Using SevenNet 0.13.0 at the SevenNet-l3i5 level, I obtained the density and mean nearest-neighbour distance of 14 crystals of space group P-3m1 that contain phosphorus, as listed below. Unlike the other columns, the mean atomic mass comes from the formula and not from any calculation.

| crystal | mean atomic mass (u) | density (g/cm³) | mean nearest-neighbour distance (Å) |
|---|---|---|---|
| Au3Bi2PS6 | 102.7 | 8.302 | 2.71 |
| HfTiSbP | 94.8 | 8.085 | 2.60 |
| HfMoP2 | 84.1 | 8.428 | 2.53 |
| SrCd2P2 | 74.9 | 5.096 | 2.76 |
| Cu3Bi2PS6 | 69.3 | 6.282 | 2.54 |
| CaCd2P2 | 65.4 | 4.744 | 2.72 |
| EuMn2P2 | 64.8 | 6.272 | 2.38 |
| Nb4BPS2 | 59.7 | 6.483 | 2.42 |
| Na3Bi2PS6 | 59.2 | 4.348 | 2.78 |
| Nb4BPO2 | 55.7 | 7.476 | 2.30 |
| FeMoP2 | 53.4 | 6.530 | 2.33 |
| SrMn2P2 | 51.9 | 4.694 | 2.42 |
| CaMn2P2 | 42.4 | 4.164 | 2.40 |
| Mg3P2 | 27.0 | 2.288 | 2.58 |

Among these crystals, the density of HfMoP2 is highest, at 8.428 g/cm³, while that of Mg3P2 is lowest, at 2.288 g/cm³. In most cases, the crystal with the higher density also has the higher mean atomic mass. I note an exception in Nb4BPO2 and SrCd2P2: Nb4BPO2 has the higher density (7.476 g/cm³, against 5.096 g/cm³ for SrCd2P2), while its mean atomic mass of 55.7 u is lower than the 74.9 u of SrCd2P2. I find SrCd2P2 less dense than Nb4BPO2 despite its heavier atoms. This follows from the room each atom occupies, 24.40 Å³ in SrCd2P2 against 12.37 Å³ in Nb4BPO2.